Lattice parameter c, basal-plane phonon-limited hole mobility at 300 K and band gap for crystals of space group R-3m that contain tellurium

We calculated the lattice parameter c, basal-plane phonon-limited hole mobility at 300 K and band gap of 9 crystals of space group R-3m that contain tellurium at the r2SCAN level with VASP 6.6.1. The values are listed in the table below. The mobility also draws on other calculations: HSE06 bands from VASP, and GGA electron–phonon couplings from Quantum ESPRESSO.

| crystal | c (Å) | basal-plane phonon-limited hole mobility at 300 K (cm²/(V s)) | band gap (eV) |
|---|---|---|---|
| SrMgTe2 | 22.04 | 41.1 | 2.2 |
| Sr2TeS | 22.22 | 45.5 | 2.1 |
| Sr2TeSe | 22.55 | 46.9 | 2.2 |
| SrCaTe2 | 22.70 | 53.1 | 2.0 |
| Ca2TeSe | 21.42 | 76.8 | 2.0 |
| Ca2TeS | 21.07 | 78.8 | 1.8 |
| SrPbTe2 | 23.05 | 80.3 | 2.0 |
| Mg2TeSe | 19.79 | 87.1 | 1.0 |
| Mg2TeS | 19.37 | 99.5 | 0.9 |

The basal-plane phonon-limited hole mobility at 300 K and the band gap are inversely correlated in this set: a higher basal-plane phonon-limited hole mobility at 300 K is mostly accompanied by a smaller band gap. Sr2TeSe and Sr2TeS depart from this trend: Sr2TeSe has the higher basal-plane phonon-limited hole mobility at 300 K (46.9 cm²/(V s) against 45.5 cm²/(V s)), yet its band gap is larger (2.2 eV against 2.1 eV). Replacing one element by the one below it in the same group lowers the basal-plane phonon-limited hole mobility at 300 K at every step: Mg2TeSe 87.1 cm²/(V s), Ca2TeSe 76.8 cm²/(V s), Sr2TeSe 46.9 cm²/(V s). The values of basal-plane phonon-limited hole mobility at 300 K span the interval between 41.1 cm²/(V s), for SrMgTe2, and 99.5 cm²/(V s), for Mg2TeS.